**Crystals of three elements compared by effective hole mass, bulk modulus and volume per atom**

For 16 crystals of three elements, we calculated the effective hole mass, bulk modulus and volume per atom with PBEsol in VASP 6.6.1, and the results are listed in the table.

| crystal | hole mass (mₑ) | bulk modulus (GPa) | volume per atom (Å³) |
|---|---|---|---|
| Al2Se2S (Cm) | 0.8 | 32.1 | 23.40 |
| GaInN2 (Pmc2_1) | 0.2 | 158.6 | 13.29 |
| In2HgS4 (I-4) | 0.3 | 30.0 | 25.25 |
| Zn4Te3Se (Amm2) | 0.2 | 53.3 | 26.53 |
| Li12BiSb3 (Pm-3m) | 0.3 | 32.7 | 17.39 |
| Cs2HgSe (Heusler) | 0.9 | 16.4 | 37.80 |
| LiGaC (half-Heusler) | 0.3 | 128.5 | 10.00 |
| ScInO3 (R3m) | 0.7 | 164.8 | 12.79 |
| Li4PH (I4_1/a) | 1.3 | 31.0 | 13.96 |
| ZnCd2S3 (P3m1) | 0.3 | 65.2 | 22.88 |
| Be6Te5S (Cm) | 0.3 | 64.6 | 20.62 |
| ScInN2 (Pmma) | 0.7 | 157.2 | 13.93 |
| SrClF (P4/nmm) | 1.4 | 54.9 | 19.30 |
| Ca3PbTe4 (Pm-3m) | 0.1 | 41.1 | 32.05 |
| AuIrSe2 (R-3m) | 0.7 | 108.6 | 21.93 |
| Cu4IBr3 (P-43m) | 0.4 | 52.7 | 22.93 |

The highest bulk modulus in the table belongs to ScInO3, at 164.8 GPa, and the lowest to Cs2HgSe, at 16.4 GPa. A higher bulk modulus usually goes with a smaller volume per atom in this table. This is a tendency, and it has exceptions. The tendency does not hold everywhere. Take Zn4Te3Se and Li4PH: Zn4Te3Se has the higher bulk modulus, 53.3 GPa against 31.0 GPa, but its volume per atom of 26.53 Å³ is larger than the 13.96 Å³ of Li4PH. Among the crystals that contain indium, of which there are 4, the bulk modulus averages 127.7 GPa. The rest of the table averages 56.8 GPa.